# Electron affinity and ionisation energy of sheets that contain sulfur

What we had here were 20 sheets that contain sulfur, and for each of them we calculated the electron affinity and ionisation energy with PBE0@PBE, using GPAW. Before any of this, the crystal structures had been relaxed with PBE+D3(BJ).

| crystal | form | electron affinity (eV) | ionisation energy (eV) |
|---|---|---|---|
| WS2 | single layer | 3.160 | 6.271 |
| Ga4TeSe2S | 2 layers | 3.256 | 6.003 |
| MoS2 | 3 layers | 3.651 | 5.840 |
| SbAsTe2S | 2 layers | 3.757 | 5.131 |
| Mo2SeS3 | 2 layers | 3.789 | 6.217 |
| GaInSeS | single layer | 3.846 | 6.748 |
| HfS3 | single layer | 4.118 | 6.837 |
| GaSBr | 2 layers | 4.365 | 7.351 |
| Hf3Se2S4 | single layer | 4.408 | 6.663 |
| HfSeS | 4 layers | 4.437 | 6.491 |
| ZrHf2Se4S2 | 2 layers | 4.498 | 6.429 |
| ZrHfSeS3 | 2 layers | 4.548 | 6.830 |
| ZrHf2S6 | 2 layers | 4.570 | 7.205 |
| Zr3Se2S4 | 2 layers | 4.585 | 6.744 |
| Bi4Se3S3 | single layer | 4.659 | 6.835 |
| Sn2SeS3 | 3 layers | 4.706 | 7.294 |
| SnS2 | 2 layers | 4.707 | 7.638 |
| Sn3Se2S4 | 2 layers | 4.716 | 6.963 |
| Hf2SnSe3S3 | single layer | 4.836 | 6.749 |
| GeSnS4 | 2 layers | 5.061 | 7.395 |

As a tendency rather than a strict rule, the crystals with the higher ionisation energies also had the larger electron affinities. GaSBr and Hf2SnSe3S3 were among the cases that broke the trend. With 7.351 eV, GaSBr had an ionisation energy that was higher than the 6.749 eV of Hf2SnSe3S3, and still its electron affinity of 4.365 eV was smaller than the 4.836 eV of Hf2SnSe3S3.

For GaInSeS and Hf2SnSe3S3 the ionisation energy was practically the same (6.748 eV and 6.749 eV), while the electron affinity was not, with 3.846 eV for GaInSeS and 4.836 eV for Hf2SnSe3S3. Among the 5 crystals that contain tin, the average electron affinity was 4.805 eV, against 4.110 eV among all the others. For electron affinity, the range ran from 3.160 eV for WS2 up to 5.061 eV for GeSnS4.